This table covers 14 point defects in crystals that contain silicon. For each, the substitution energy and maximum gap near the Fermi level were computed with r2SCAN. The unnamed code was used.

```
crystal,crystal structure,defect,substitution energy (eV),max. gap near the Fermi level (eV)
BaCuSi2P3,P2_1/m,"La-doped, cell of 42 atoms",0.916,0.460
In2Si2O7,C2/m,"Zn-doped, cell of 33 atoms",3.180,3.565
SrSiO3,cubic perovskite,"Na-doped, cell of 40 atoms",4.352,3.941
Si3Ge,P2/m,"P-doped, cell of 32 atoms",0.351,0.631
Si4Ge5Sn,I-4m2,"Ga-doped, cell of 30 atoms",0.020,0.314
Si7Ge,Pm,"As-doped, cell of 32 atoms",0.533,0.357
RuSi,P2_13,"Fe-doped, cell of 64 atoms",0.993,0.267
ZnCdSi2P4,I-4,"Au-doped, cell of 40 atoms",1.033,1.222
ZrSiO4,I4_1/amd,"C-doped, cell of 36 atoms",8.763,1.794
TiSiC2,Cm,"P-doped, cell of 40 atoms",1.552,0.570
InCuSiSe4,I-4,"Ga-doped, cell of 35 atoms",0.200,1.441
MgSiN2,Pna2_1,"Mn-doped, cell of 32 atoms",1.424,3.194
ZnSiN2,Pna2_1,"Ag-doped, cell of 32 atoms",3.765,2.690
MnSiN2,Pna2_1,"Ga-doped, cell of 32 atoms",2.842,2.287
```

- Crystals with a higher substitution energy mostly have a larger maximum gap near the Fermi level as well. This is a tendency, not a strict rule.
- Against this tendency, the maximum gap near the Fermi level of Fe-doped RuSi (0.267 eV) is smaller than that of Ga-doped InCuSiSe4 (1.441 eV), although Fe-doped RuSi has a higher substitution energy (0.993 eV against 0.200 eV).
- The same kind of deviation is also seen when C-doped ZrSiO4 is compared with Zn-doped In2Si2O7. A higher substitution energy is computed for C-doped ZrSiO4 (8.763 eV against 3.180 eV). Even so, a smaller maximum gap near the Fermi level is computed for C-doped ZrSiO4 (1.794 eV) than for Zn-doped In2Si2O7 (3.565 eV).
- Averaged over the 3 crystals that contain oxygen, the substitution energy is 5.432 eV. Averaged over the others, it is 1.239 eV.

Neutral defects are considered. The energies are for atoms exchanged with the pure elements.